**Crystals of space group P3m1 that contain sulfur compared by transverse speed of sound, elastic constant C13 and mean nearest-neighbour distance**

Below are the transverse speed of sound, elastic constant C13 and mean nearest-neighbour distance of 7 crystals of space group P3m1 that contain sulfur. The values are results of PET-OMAD-S calculations carried out with UPET 0.3.1.

```
crystal,transverse speed of sound (km/s),C13 (GPa),mean nearest-neighbour distance (Å)
MgCd2TeS2,1.81,34,2.56
Mg2TeS,1.88,31,2.53
Zn2Cd2TeS3,1.91,40,2.44
Zn3Cd3Se5S,1.92,39,2.47
MgZnSeS,2.41,38,2.42
Zn2BeSeS2,2.91,43,2.23
Zn3BeS4,3.10,46,2.23
```

The mean nearest-neighbour distance and the transverse speed of sound tend to change in opposite directions: crystals with a larger mean nearest-neighbour distance mostly have a lower transverse speed of sound. This does not hold for Zn3Cd3Se5S and Zn2Cd2TeS3: Zn3Cd3Se5S has the larger mean nearest-neighbour distance of the two, 2.47 Å compared with 2.44 Å, while its transverse speed of sound of 1.92 km/s is higher than the 1.91 km/s of Zn2Cd2TeS3.

These results do not indicate whether every listed crystal can be made. Some of the crystals exist only on paper.